Each of the 10 point defects in crystals that contain zinc in the table has its defect formation energy, gap between filled and empty levels and maximum atomic spin moment from a calculation with r2SCAN, run in VASP.

```
crystal      crystal structure                                      defect  defect formation energy (eV)  gap between filled and empty levels (eV)  max. spin moment of an atom (μB)
ZnAl2Se4                   I-4  Al vacancy (site 1 of 2), cell of 34 atoms                           4.4                                     0.770                             0.287
MgZnO2                      Cm  Zn vacancy (site 1 of 4), cell of 31 atoms                           6.3                                     0.188                             0.475
CaZnF4                  I4_1/a                Zn vacancy, cell of 23 atoms                           9.2                                     0.099                             0.195
ZnSiO3                     R32                Zn vacancy, cell of 39 atoms                           5.0                                     0.000                             0.230
ZnAl3GaCdO8                R3m                Al vacancy, cell of 27 atoms                          12.1                                     0.000                             0.525
ZnSnN2                     R3m                Zn vacancy, cell of 27 atoms                           4.6                                     0.000                             0.399
Mg2Zn3S5                   R3m  Zn vacancy (site 2 of 3), cell of 29 atoms                           4.8                                     0.000                             0.325
MgZn3O4                   P3m1  Zn vacancy (site 1 of 3), cell of 31 atoms                           6.1                                     0.000                             0.389
Mg5ZnO6                   C2/m  Mg vacancy (site 1 of 3), cell of 23 atoms                           8.9                                     0.000                             0.264
Mg2ZnCdO4                   Cm  Zn vacancy (site 1 of 2), cell of 31 atoms                           5.1                                     0.000                             0.310
```

The defect formation energy ranges from 4.4 eV for the Al vacancy in ZnAl2Se4 to 12.1 eV for the Al vacancy in ZnAl3GaCdO8. Knowing the gap between filled and empty levels of a crystal here says little about its defect formation energy.

Defect energies here are for neutral defects, with atoms exchanged against the pure elements.